The following table gives calculated effective electron mass and minimum direct gap for 15 crystals of four elements. The calculations used GLLB-SC and were carried out in GPAW. Structural relaxation was done separately, with LDA, ahead of the calculations reported here. The mean atomic mass in the table is not a calculated result. It follows directly from the formula.

<table>
<tr><th>crystal</th><th>structure</th><th>electron mass (mₑ)</th><th>minimum direct gap (eV)</th><th>mean atomic mass (u)</th></tr>
<tr><td>Sc2ZnSiO6</td><td>I4/m</td><td>1.444</td><td>4.739</td><td>27.94</td></tr>
<tr><td>Sc2AlGaO6</td><td>P-6m2</td><td>0.639</td><td>6.115</td><td>28.26</td></tr>
<tr><td>Al2GaInO6</td><td>Cm</td><td>0.364</td><td>5.163</td><td>33.45</td></tr>
<tr><td>SrLi2GeS4</td><td>I-42m</td><td>0.468</td><td>3.664</td><td>37.80</td></tr>
<tr><td>ScInCu2O4</td><td>C2/m</td><td>0.517</td><td>2.921</td><td>43.86</td></tr>
<tr><td>BaSrZr2O6</td><td>Fm-3m</td><td>0.568</td><td>6.391</td><td>50.34</td></tr>
<tr><td>Ba4Zr3HfO12</td><td>Im-3m</td><td>0.560</td><td>6.396</td><td>59.67</td></tr>
<tr><td>BaZr2PbO6</td><td>P4/mmm</td><td>0.782</td><td>6.218</td><td>62.30</td></tr>
<tr><td>Ba3SrTa2O9</td><td>P-3m1</td><td>0.914</td><td>6.301</td><td>67.03</td></tr>
<tr><td>Zn5CdHg2S8</td><td>Pm</td><td>0.181</td><td>2.181</td><td>68.56</td></tr>
<tr><td>ZnCd3Te2Se2</td><td>Cmm2</td><td>0.097</td><td>1.377</td><td>101.97</td></tr>
<tr><td>MgPbTeSe</td><td>P3m1</td><td>0.457</td><td>2.214</td><td>109.52</td></tr>
<tr><td>Zn5CdHg2Te8</td><td>Pm</td><td>0.081</td><td>1.176</td><td>116.33</td></tr>
<tr><td>ZnPbTeSe</td><td>P3m1</td><td>0.386</td><td>1.647</td><td>119.79</td></tr>
<tr><td>CdPbTeSe</td><td>P3m1</td><td>0.368</td><td>1.747</td><td>131.55</td></tr>
</table>

Sorting by minimum direct gap and by effective electron mass gives broadly similar orders, since crystals with a larger minimum direct gap tend to have a larger effective electron mass. A counterexample: Ba4Zr3HfO12 (minimum direct gap 6.396 eV, effective electron mass 0.560 mₑ) and Sc2ZnSiO6 (minimum direct gap 4.739 eV, effective electron mass 1.444 mₑ). The minimum direct gap of Ba4Zr3HfO12 is larger, yet its effective electron mass is smaller. Al2GaInO6 and ScInCu2O4 form a further exception. Al2GaInO6 has 5.163 eV for its minimum direct gap and ScInCu2O4 has 2.921 eV, so the minimum direct gap of Al2GaInO6 is larger. Even so, Al2GaInO6 has an effective electron mass of 0.364 mₑ, which is smaller than the 0.517 mₑ of ScInCu2O4. Group the rows into the 4 crystals that contain cadmium and the rest. The first group has a mean effective electron mass of 0.182 mₑ, the second a mean of 0.645 mₑ.